Calculated volume per atom, density of states near the Fermi level and density of crystals that contain indium

The table lists the volume per atom, density of states near the Fermi level and density of 14 crystals that contain indium, calculated with PBEsol in GPAW.

| crystal | volume per atom (Å³) | DOS within 0.2 eV of the Fermi level (states/eV per atom) | density (g/cm³) |
|---|---|---|---|
| Zn3In2Pt3 (Pmm2) | 16.061 | 0.31 | 13.066 |
| InCuAgRu (Pmmm) | 15.275 | 0.74 | 10.526 |
| InCo2Ni (I4/mmm) | 12.553 | 1.30 | 9.636 |
| InCuAg2 (P3m1) | 17.170 | 0.28 | 9.528 |
| InCo3NiCu3 (P-6m2) | 11.952 | 0.99 | 9.394 |
| InPbO2 (P4/mmm) | 16.025 | 0.31 | 9.171 |
| InCd3 (Immm) | 22.280 | 0.31 | 8.423 |
| InAs (rock salt) | 22.454 | 0.56 | 7.016 |
| GaIn2Te2Se (P3m1) | 25.969 | 0.39 | 6.752 |
| SrIn3 (P6_3/mmc) | 27.105 | 0.60 | 6.618 |
| AlInB2Sb4 (P222) | 20.443 | 0.38 | 6.604 |
| In2GeTe2S2 (I-4m2) | 24.667 | 0.26 | 5.978 |
| InP (WC type) | 20.900 | 0.49 | 5.792 |
| InSi (rock salt) | 21.288 | 0.47 | 5.573 |

InCo3NiCu3 sits at the bottom of the volume per atom range with 11.952 Å³, and SrIn3 at the top with 27.105 Å³. A larger volume per atom mostly goes with a lower density, though not in every case.

The trend does not hold for Zn3In2Pt3 and InCo3NiCu3, among others: Zn3In2Pt3 has the larger volume per atom of the two (16.061 Å³ against 11.952 Å³) but a higher density (13.066 g/cm³ against 9.394 g/cm³). Zn3In2Pt3 has heavier atoms than InCo3NiCu3, with 126.38 u on average against 67.62 u. That is why it is the denser crystal despite its larger volume per atom. For the 3 crystals that contain copper, the mean volume per atom comes to 14.799 Å³. The other crystals average 20.886 Å³. For Zn3In2Pt3 and InPbO2, the volume per atom is almost the same, 16.061 Å³ and 16.025 Å³, whereas the density is clearly different, 13.066 g/cm³ and 9.171 g/cm³.